### Table of densities of states near the Fermi level for crystals that contain palladium

We use GPAW 26.7.0 to calculate, with RPBE, the densities of states near the Fermi level of 13 crystals that contain palladium. The table collects the results. Before these calculations, we relax the crystal structures with PBE. The mean atomic mass does not come from the calculations. It follows from the formula.

| crystal | structure | mean atomic mass (u) | DOS within 0.2 eV of the Fermi level (states/eV per atom) |
|---|---|---|---|
| YPdC2 | Amm2 | 54.84 | 0.3 |
| NiPdSiGe | Pmn2_1 | 66.46 | 0.3 |
| PdIr2 | I4/mmm | 163.62 | 1.3 |
| FeCoPd2 | Pmm2 | 81.90 | 0.9 |
| AuPd3 | Cu3Au type | 129.06 | 1.3 |
| Co3PdSi3Ge | R3 | 55.01 | 0.4 |
| PdTeSe | C2/m | 104.33 | 0.5 |
| NiPdGe | P4/nmm | 79.25 | 0.2 |
| CaZrPd2Sn2 | R3m | 96.93 | 0.7 |
| Co2PdSi6 | Immm | 43.64 | 0.3 |
| NiPdBi2 | P-3m1 | 145.77 | 0.6 |
| LiPd2Sn | Heusler | 84.62 | 0.4 |
| CaPd2As2 | I4/mmm | 80.55 | 0.4 |

If we take the 3 crystals that contain germanium, their density of states near the Fermi level averages 0.3 states/eV per atom. The rest average 0.7 states/eV per atom. The density of states near the Fermi level and the mean atomic mass mostly go up together in this table. The tendency fails for FeCoPd2 against PdTeSe: the density of states near the Fermi level of FeCoPd2 is higher (0.9 states/eV per atom versus 0.5 states/eV per atom), and still its mean atomic mass is lower (81.90 u versus 104.33 u).